## Point defects in crystals that contain silicon and their calculated distance to the site's neighbours and substitution energy

For 10 point defects in crystals that contain silicon, we calculated the distance to the site's neighbours and substitution energy with PBEsol, using VASP 6.6.1, and collect the results in the following table.

| crystal | crystal structure | defect | mean distance to neighbours (Å) | substitution energy (eV) |
|---|---|---|---|---|
| NbSiC2 | P3m1 | Zr-doped, cell of 36 atoms | 2.1635 | -0.44 |
| NiSi | Pmmn | Al-doped, cell of 32 atoms | 2.4151 | -0.16 |
| SrAuSi3 | I4mm | Al-doped, cell of 25 atoms | 2.5924 | 0.08 |
| SiGe3 | P6_3mc | P-doped, cell of 32 atoms | 2.4130 | 0.36 |
| ScTaSiGeO8 | I-4m2 | Zr-doped, cell of 48 atoms | 2.2081 | 0.44 |
| Si4Ge2SnC3 | P3m1 | P-doped, cell of 30 atoms | 2.2233 | 0.55 |
| Si3C | P-4m2 | P-doped, cell of 32 atoms | 1.9296 | 0.60 |
| Ta6SiGe | Pm-3 | Al-doped, cell of 32 atoms | 2.8883 | 0.70 |
| Si3Ge3N8 | Pm | C-doped, cell of 28 atoms | 1.8597 | 3.64 |
| SiO2 | P1 | P-doped, cell of 24 atoms | 2.2325 | 5.80 |

The distance to the site's neighbours ranges from 1.8597 Å for C-doped Si3Ge3N8 to 2.8883 Å for Al-doped Ta6SiGe. We find no clear connection between the substitution energy and the distance to the site's neighbours for these crystals. The mean distance to the site's neighbours is 2.1055 Å for the 3 crystals that contain carbon and 2.3727 Å for all other entries. Defect energies are for neutral defects, with atoms exchanged with the pure elements.